# Crystals of three elements: linear thermal expansion coefficient at 300 K, bulk modulus, entropy at 298 K and density

UPET calculations at the PET-OMAD-S level provide the linear thermal expansion coefficient at 300 K, bulk modulus, entropy at 298 K and density listed here for 7 crystals of three elements.

| crystal | structure | linear thermal expansion at 300 K (×10⁻⁶/K) | bulk modulus (GPa) | entropy at 298 K (J/(K·mol of atoms)) | density (g/cm³) |
|---|---|---|---|---|---|
| MgAgSn | half-Heusler | 14.39 | 60.1 | 40 | 6.23 |
| Y2ZnCu | Heusler | 13.33 | 66.8 | 43 | 6.06 |
| Cd4TeSe3 | P-43m | 3.94 | 47.5 | 44 | 5.71 |
| HfAl3B8 | P6/mmm | 8.81 | 192.4 | 13 | 5.42 |
| Ca3BiN | Pm-3m | 15.37 | 58.7 | 32 | 5.02 |
| Ba2TeS | P4/mmm | 22.23 | 36.9 | 48 | 4.84 |
| ZnBe3Se4 | P-43m | 7.12 | 72.0 | 25 | 4.66 |

Of all entries, HfAl3B8 has the highest bulk modulus, at 192.4 GPa, and Ba2TeS the lowest, at 36.9 GPa. As a rule, a higher entropy at 298 K goes with a lower bulk modulus in this table, though not in every case. Y2ZnCu and Ca3BiN go against this tendency. The entropy at 298 K of Y2ZnCu is higher (43 J/(K·mol of atoms) against 32 J/(K·mol of atoms)), but its bulk modulus is higher (66.8 GPa against 58.7 GPa).